For 11 point defects in crystals that contain arsenic, the table reports density of states near the Fermi level and distance to the site's neighbours. All entries come from PBEsol calculations run in VASP.

```
crystal    crystal structure                      defect  DOS within 0.4 eV of the Fermi level (states/eV per atom)  mean distance to neighbours (Å)
RbCd4As3                R-3m  Cs-doped, cell of 32 atoms                                                       0.08                            3.753
CsFe2SiAs               I4mm  Ba-doped, cell of 25 atoms                                                       0.84                            3.575
AlInAs2                P-3m1                      25% Sn                                                       0.35                            3.079
B5As2N3                  R3m                      25% Sn                                                       0.12                            2.697
Hf2SiAs3               P-4m2  Ge-doped, cell of 24 atoms                                                       0.28                            2.666
Ga2AsN                   R3m                    14.3% Te                                                       0.15                            2.573
PdAs2                   Pa-3  Pt-doped, cell of 24 atoms                                                       0.22                            2.499
Ga3AsPN                   Cm                       25% S                                                       0.10                            2.434
Ga3Sb2As                P3m1   P-doped, cell of 24 atoms                                                       0.05                            2.408
AlGaAsN                 P3m1   P-doped, cell of 36 atoms                                                       0.14                            2.303
BaNi2As2              I4/mmm                       10% P                                                       0.70                            2.191
```

Between density of states near the Fermi level and distance to the site's neighbours, the table shows no evident link. Among all entries, Ba-doped CsFe2SiAs shows the highest density of states near the Fermi level (0.84 states/eV per atom) and P-doped Ga3Sb2As the lowest (0.05 states/eV per atom). Of the entries, 4 contain gallium. Their mean density of states near the Fermi level is 0.11 states/eV per atom, against 0.37 states/eV per atom for the remainder.